## Comparing bulk modulus, shear modulus and mean nearest-neighbour distance in crystals that contain antimony

This table collects calculated values for 13 crystals that contain antimony. The properties shown are bulk modulus, shear modulus and mean nearest-neighbour distance, and every value comes from MACE-MPA-0 calculations in MACE 0.3.16.

```
crystal	structure	bulk modulus (GPa)	shear modulus (GPa)	mean nearest-neighbour distance (Å)
MgZnPb2Sb4	I-4	41	8.90	2.7405
InAu2Sb	Pmmn	75	14.55	2.8489
ZnSiBiSb	I2_12_12_1	47	15.08	2.6559
Ga3InSb4	R3m	46	22.83	2.7054
NaSbS2	R-3m	41	23.47	2.8298
Ga3InSb3P	Cm	48	23.80	2.5627
Ga5Sb4As	I-4	49	26.29	2.5956
Ga4SbAs3	P-43m	54	27.67	2.5241
CeAuBiSb	Pmm2	60	30.07	3.1054
Al2B3Sb5	C2	78	30.65	2.3805
TiRuSb2O6	C2/m	115	34.36	2.0166
GaB3SbAs3	Ima2	90	39.17	2.1737
TaSbO5	P1	182	81.17	1.9480
```

Among these crystals, the mean nearest-neighbour distance is largest for CeAuBiSb, where it reaches 3.1054 Å. It is smallest for TaSbO5, at 1.9480 Å. As a rule, crystals with a larger mean nearest-neighbour distance have a lower shear modulus, though the rule does not hold in every case. One exception is given by CeAuBiSb and ZnSiBiSb, with values of mean nearest-neighbour distance of 3.1054 Å and 2.6559 Å and values of shear modulus of 30.07 GPa and 15.08 GPa. Here the crystal with the larger mean nearest-neighbour distance, CeAuBiSb, has the higher shear modulus.